Point defects in crystals that contain lithium compared by distance to the site's neighbours and change in volume per atom

For 9 point defects in crystals that contain lithium, distance to the site's neighbours and change in volume per atom were calculated with PET-OMat-S in UPET and are tabulated below.

```
crystal	crystal structure	defect	mean distance to neighbours (Å)	change in volume (%)
LiInO2	I4_1/amd	25% Ti	2.06	-1.8
LiBC5	Amm2	25% Ni	2.36	-3.1
LiBeCuIr	F-43m	12.5% Ni	2.40	-0.8
Li2In2SeS3	C2	16.7% P	2.58	1.2
NaLiY2S4	C2/m	25% Hf	2.60	-3.6
LiGe	I4_1/amd	16.7% Si	2.77	-2.0
LiAlSi	P4/nmm	6.25% Cd	2.88	1.0
Li4CuAgBi2	R3m	25% Sn	3.01	-2.9
LiYGa4	P-6m2	25% Hf	3.11	-2.1
```

The change in volume per atom is largest for Li2In2SeS3 with 16.7% P, at 1.2 %, and smallest for NaLiY2S4 with 25% Hf, at −3.6 %. The distance to the site's neighbours appears unrelated to the change in volume per atom within this set.